Minimum direct gap and formation energy of selected crystals of three elements

For 9 crystals of three elements we give the minimum direct gap and formation energy. All values were computed with WC using Quantum ESPRESSO 7.5.

| crystal | structure | minimum direct gap (eV) | formation energy (eV/atom) |
|---|---|---|---|
| HgPbSe2 | P3m1 | 0.5 | −0.21 |
| B2PN | P-4m2 | 0.3 | −0.37 |
| ZnSiN2 | P3m1 | 0.7 | −0.59 |
| CaMg2Sb2 | P-3m1 | 1.4 | −0.74 |
| LiHS | Pmc2_1 | 3.3 | −0.79 |
| Na2Mg3Te4 | P-43m | 2.0 | −0.79 |
| Ga2MoO6 | P4_2/mnm | 0.6 | −1.87 |
| HfSnO4 | P4/mmm | 0.8 | −2.45 |
| ScAlO3 | R-3c | 4.0 | −3.27 |

There is a general tendency for the formation energy to decrease as the minimum direct gap increases. Compare CaMg2Sb2 with Ga2MoO6: the minimum direct gap is 1.4 eV and 0.6 eV respectively, so CaMg2Sb2 has the larger minimum direct gap, yet its formation energy is higher (−0.74 eV/atom against −1.87 eV/atom). At 4.0 eV, the minimum direct gap of ScAlO3 is the largest in the table. That of B2PN, 0.3 eV, is the smallest.